## Formation energy, volume per atom and density for crystals of space group C2

For 11 crystals of space group C2, the formation energy, volume per atom and density were calculated with PBEsol in GPAW. The values are given below.

\begin{tabular}{lrrr}
\hline
crystal & formation energy (eV/atom) & volume per atom (Å³) & density (g/cm³) \\
\hline
Mo3SiGe5 & -0.263 & 14.572 & 8.6 \\
CuPt & -0.092 & 13.446 & 16.0 \\
BiSbTe3 & -0.051 & 32.107 & 7.4 \\
LaYNb2O8 & -3.241 & 12.769 & 5.9 \\
Te8Se & -0.006 & 30.875 & 6.6 \\
SnSiO4 & -2.039 & 18.094 & 3.2 \\
Al2In2Se5S & -0.657 & 22.222 & 5.3 \\
CdHg2Te3 & -0.181 & 29.898 & 8.3 \\
V2ZnCdO7 & -1.952 & 12.871 & 4.6 \\
Al2In2SeS5 & -0.782 & 20.009 & 4.3 \\
Al3GaFe2 & -0.305 & 12.708 & 5.7 \\
\hline
\end{tabular}

A tendency is seen for the density to be higher in crystals whose formation energy is higher. Te8Se and Mo3SiGe5 run against this. Te8Se has the higher formation energy (-0.006 eV/atom against -0.263 eV/atom), but its density, 6.6 g/cm³, is lower than the 8.6 g/cm³ of Mo3SiGe5. These results do not establish that every crystal listed can be made. Some have been described only on paper.